Computed values of ionisation energy, band gap and mean nearest-neighbour distance for films that contain sodium

The ionisation energy, band gap and mean nearest-neighbour distance of 18 films that contain sodium were obtained from PBE calculations run in VASP, and the results are tabulated here.

\begin{tabular}{lrrrrr}
\hline
crystal & crystal structure & film & ionisation energy (eV) & band gap (eV) & mean nearest-neighbour distance (Å) \\
\hline
NaAlO2(010) & Pna2\_1 & 10.6 Å & 5.64 & 3.03 & 1.8819 \\
Cs3Na6B3S2O7(100) & – & 9 Å, S at the surface & 3.33 & 1.63 & 1.9691 \\
NaSbO3(10-11) & R-3 & 9.0 Å & 6.25 & 1.85 & 2.0457 \\
Na2TeO3(100) & Pma2 & 10.6 Å & 4.15 & 2.73 & 2.0661 \\
NaYF4(11-20) & R-3m & 3.9 Å & 8.33 & 6.58 & 2.1750 \\
NaLuO2(001) & I4\_1/amd & 10.1 Å & 4.34 & 2.87 & 2.2060 \\
NaTmO2(001) & I4\_1/amd & 10.3 Å & 3.88 & 0.29 & 2.2442 \\
NaBiF4(11-20) & R-3m & 6.2 Å & 6.47 & 3.79 & 2.2888 \\
Na3PSe4(100) & P-42\_1c & 11.1 Å & 5.41 & 1.50 & 2.5149 \\
NaLiCl2(110) & – & 8 Å, Li at the surface & 6.89 & 4.53 & 2.5291 \\
NaYbS2(11-20) & R-3m & 3.9 Å & 5.78 & 3.05 & 2.5886 \\
NaAlAsI(110) & Fmmm & 5.9 Å & 4.43 & 0.70 & 2.6218 \\
Na4VSbAs4(010) & I222 & 7.0 Å & 3.75 & 0.29 & 2.6352 \\
CsNaCl2(11-20) & R-3m & 8.9 Å & 5.86 & 4.43 & 2.8817 \\
Na2Se(110) & – & 10 Å, Na at the surface & 4.60 & 2.01 & 2.8937 \\
NaBr(110) & rock salt & 6.4 Å & 5.80 & 3.37 & 2.9538 \\
K4NaCl5(11-20) & R-3m & 8.8 Å & 5.91 & 4.33 & 2.9759 \\
KNaSe(100) & Pnma & 8.1 Å & 3.48 & 1.68 & 2.9790 \\
\hline
\end{tabular}

A mean band gap of 4.43 eV was found for the 3 crystals that contain chlorine, compared with 2.36 eV for the remaining ones. The ionisation energy tended to follow the band gap. Crystals whose band gap was larger generally showed a higher ionisation energy. NaAlO2(010) and NaSbO3(10-11) went against this. With a band gap of 3.03 eV, NaAlO2(010) exceeded NaSbO3(10-11), at 1.85 eV, yet the ionisation energy of NaAlO2(010) was 5.64 eV and thus lower than the 6.25 eV of NaSbO3(10-11).